This table holds calculated mean nearest-neighbour distance, density and formation energy for 19 crystals of space group Amm2. The calculations used PET-OMat-S+D3(BJ) and were run in UPET. The mean atomic mass in the table is not a result of the calculations. It follows from the formula of each crystal.

```
crystal      mean atomic mass (u)  mean nearest-neighbour distance (Å)  density (g/cm³)  formation energy (eV/atom)
B5SbN6                      21.65                                 1.52              3.5                       -0.55
B2AsN                       27.64                                 1.61              3.5                        0.14
AlB5P3N3                    18.00                                 1.61              2.4                       -0.13
AlB5P6                      22.24                                 1.88              2.2                        0.18
Sc3Al2GaN6                  28.55                                 1.97              4.0                       -1.45
AlB5As6                     44.21                                 1.98              3.7                        0.55
Al3B3As4P2                  39.58                                 2.07              3.3                        0.42
AlIn3P2N2                   57.68                                 2.19              5.1                       -0.15
Al3BAs4                     48.93                                 2.27              4.0                       -0.17
Al4SbP3                     40.33                                 2.40              3.0                       -0.39
GaAl3As4                    56.29                                 2.45              4.1                       -0.38
Al3InAs4                    61.93                                 2.47              4.3                       -0.33
AlIn3As2P2                  72.90                                 2.50              4.7                       -0.24
AlIn3Sb2P2                  84.61                                 2.56              4.9                       -0.10
In4AsP3                     78.39                                 2.56              4.9                       -0.18
CdHg3SeS3                  111.17                                 2.56              6.9                       -0.29
ZnCd3TeSe2S                 90.03                                 2.57              5.4                       -0.49
In4SbAs2P                   95.23                                 2.63              5.4                       -0.11
In4Sb3As                   112.44                                 2.75              5.6                       -0.05
```

Crystals with a larger mean nearest-neighbour distance mostly have a higher mean atomic mass as well. Against this trend, Al4SbP3 has a mean atomic mass of 40.33 u, which is lower than the 57.68 u of AlIn3P2N2, although its mean nearest-neighbour distance of 2.40 Å is larger than the 2.19 Å of AlIn3P2N2.

I found a further exception in ZnCd3TeSe2S and CdHg3SeS3. The mean nearest-neighbour distance of ZnCd3TeSe2S is larger (2.57 Å versus 2.56 Å for CdHg3SeS3), but its mean atomic mass is lower than that of CdHg3SeS3 (90.03 u versus 111.17 u). The largest mean nearest-neighbour distance in the table belongs to In4Sb3As (2.75 Å), the smallest to B5SbN6 (1.52 Å).